### Calculated longitudinal speed of sound, maximum zone-centre phonon frequency without LO shift, elastic constant C12 and shear modulus for crystals with the cubic Laves structure

Using UPET 0.3.1 with PET-OMAD-S, the longitudinal speed of sound, maximum zone-centre phonon frequency without LO shift, elastic constant C12 and shear modulus were calculated for 10 crystals with the cubic Laves structure. The table below shows what came out.

```
crystal  longitudinal speed of sound (km/s)  max. phonon at Γ, no LO shift (cm⁻¹)  C12 (GPa)  shear modulus (GPa)
V2W                                   5.443                                   457     168.14                83.24
HfNi2                                 4.779                                   349     130.40                80.41
TaV2                                  4.762                                   387     142.60                48.57
HfMo2                                 4.584                                   330     154.87                47.05
SrRh2                                 4.566                                   234     100.41                43.88
CaIr2                                 4.379                                   229     133.61                65.85
CdPt2                                 3.895                                   264     165.18                47.05
NaAu2                                 3.237                                   205      69.22                29.65
Au2Bi                                 3.096                                   188     106.31                25.21
RbBi2                                 2.456                                    89      22.59                12.35
```

Of all the crystals in the table, V2W has the highest elastic constant C12, at 168.14 GPa, and RbBi2 has the lowest elastic constant C12, at 22.59 GPa. The maximum zone-centre phonon frequency without LO shift and the elastic constant C12 tend to go together here. In most cases, a crystal whose maximum zone-centre phonon frequency without LO shift is higher also has an elastic constant C12 that is higher, although there can be exceptions. We can see an exception when we compare HfNi2 with CdPt2. HfNi2 has the higher maximum zone-centre phonon frequency without LO shift (349 cm⁻¹ against 264 cm⁻¹), and yet its elastic constant C12 of 130.40 GPa is lower than the 165.18 GPa of CdPt2.